I calculated maximum gap near the Fermi level and change in volume per atom for 12 point defects in crystals that contain oxygen with HSE06, using the unnamed code. The results are collected in the table below.

| crystal | crystal structure | defect | max. gap near the Fermi level (eV) | change in volume (%) |
|---|---|---|---|---|
| ZrO2 | P4_2/nmc | Ir-doped, cell of 48 atoms | 2.26 | 0.70 |
| MgWO4 | P2/c | P-doped, cell of 24 atoms | 1.89 | 12.87 |
| AlAgO2 | P6_3/mmc | 12.5% As | 1.10 | 3.65 |
| TiZnO3 | R-3 | 25% Cd | 4.81 | 3.47 |
| SnO2 | rutile | 3.12% Se | 1.75 | 2.99 |
| NbGaO4 | P2/c | V-doped, cell of 48 atoms | 4.10 | -0.92 |
| SiO2 | I-42d | Se-doped, cell of 24 atoms | 5.50 | 3.36 |
| ScVO4 | I4_1/a | 10% Pb | 3.51 | 1.96 |
| Si2N2O | Cmc2_1 | Co-doped, cell of 40 atoms | 3.08 | 1.40 |
| CaAl2O4 | P2_1/m | Ag-doped, cell of 28 atoms | 3.61 | 0.52 |
| Al2O3 | R-3c | Bi-doped, cell of 70 atoms | 5.65 | 3.11 |
| LiNbO3 | R3c | Au-doped, cell of 40 atoms | 3.65 | 3.23 |

I find the largest change in volume per atom for P-doped MgWO4 (12.87 %) and the smallest for V-doped NbGaO4 (-0.92 %). Comparing the change in volume per atom with the maximum gap near the Fermi level, I find no consistent pattern.